### Sheets that contain chlorine compared by band gap, ionisation energy and electron affinity

Take 10 sheets that contain chlorine. Their band gap, ionisation energy and electron affinity were worked out with HSE06@PBE in GPAW, and that is what the table shows. Before any of this, the structures had been relaxed with a different method, rev-vdW-DF2.

```
crystal                   form  band gap (eV)  ionisation energy (eV)  electron affinity (eV)
MgCl2             single layer            7.4                   9.221                   1.780
CaCl2                 3 layers            7.1                   8.921                   1.810
ZnCl2                 3 layers            5.8                   8.844                   3.089
PbCl2     parallel, Cl over Pb            4.0                   7.987                   3.993
CdSnCl4           single layer            3.9                   7.341                   3.423
WCl2O2                2 layers            3.3                   8.966                   5.674
Ag2ReCl6          single layer            2.5                   7.290                   4.777
MoCl3                 2 layers            1.7                   5.923                   4.269
GeSnPCl           single layer            1.6                   5.813                   4.262
Ge2NCl                2 layers            1.3                   5.721                   4.376
```

If you sort by band gap, the electron affinities tend to drop as you go, so a larger band gap mostly goes with a smaller electron affinity. An exception is WCl2O2: its band gap is larger than that of GeSnPCl (3.3 eV against 1.6 eV), yet its electron affinity is larger (5.674 eV against 4.262 eV). Of all the crystals here, the electron affinity is largest for WCl2O2 (5.674 eV) and smallest for MgCl2 (1.780 eV).